Elastic constant C11, elastic constant C33, elastic constant C13 and density of crystals of three elements

For 18 crystals of three elements, the elastic constant C11, elastic constant C33, elastic constant C13 and density were computed at the PET-OMAD-S level in UPET and are listed here.

| crystal | structure | C11 (GPa) | C33 (GPa) | C13 (GPa) | density (g/cm³) |
|---|---|---|---|---|---|
| Zr3Hf4N7 | R-3m | 436.72 | 383.97 | 188.2 | 11.149 |
| GaPt6Bi | P4/mmm | 238.22 | 253.01 | 166.8 | 18.834 |
| Nb4SeS3 | P-6m2 | 217.18 | 286.16 | 138.5 | 7.222 |
| ZrPd2Si2 | I4/mmm | 212.62 | 277.96 | 137.9 | 7.732 |
| PdMoGe | P4/nmm | 203.47 | 334.22 | 125.6 | 9.855 |
| ZrTaC2 | P4/mmm | 459.37 | 604.13 | 97.6 | 10.505 |
| InAuP2 | R3m | 108.75 | 104.09 | 65.6 | 6.813 |
| KYAg10 | P6/mmm | 115.48 | 143.79 | 56.9 | 8.266 |
| Ga2AsP | I-42d | 107.58 | 108.02 | 52.8 | 4.771 |
| Cd5Se4S | I-4m2 | 78.05 | 64.03 | 47.1 | 5.509 |
| KIn6Cu4 | P-6m2 | 85.75 | 82.48 | 41.0 | 7.329 |
| Al5BiSb4 | I-4m2 | 92.39 | 74.54 | 36.8 | 4.649 |
| Ca4P2O | I4/mmm | 140.36 | 123.57 | 29.9 | 2.682 |
| In2SbAs | R3m | 77.47 | 85.94 | 26.6 | 5.637 |
| Ga2SbAs | P3m1 | 92.17 | 116.92 | 24.4 | 5.459 |
| Ga2CdTe4 | I-4 | 42.25 | 48.52 | 24.0 | 5.775 |
| ZrSn3Te8 | R-3m | 47.51 | 36.62 | 20.4 | 6.613 |
| K4CdBi2 | R-3m | 19.87 | 23.78 | 5.5 | 3.567 |

The density was highest for GaPt6Bi (18.834 g/cm³) and lowest for Ca4P2O (2.682 g/cm³). There was a general trend in the table for the density to be higher when the elastic constant C13 was higher. Ga2AsP and ZrSn3Te8 went against the tendency. The elastic constant C13 was higher for Ga2AsP (52.8 GPa) than for ZrSn3Te8 (20.4 GPa), while the density of Ga2AsP (4.771 g/cm³) was lower than that of ZrSn3Te8 (6.613 g/cm³).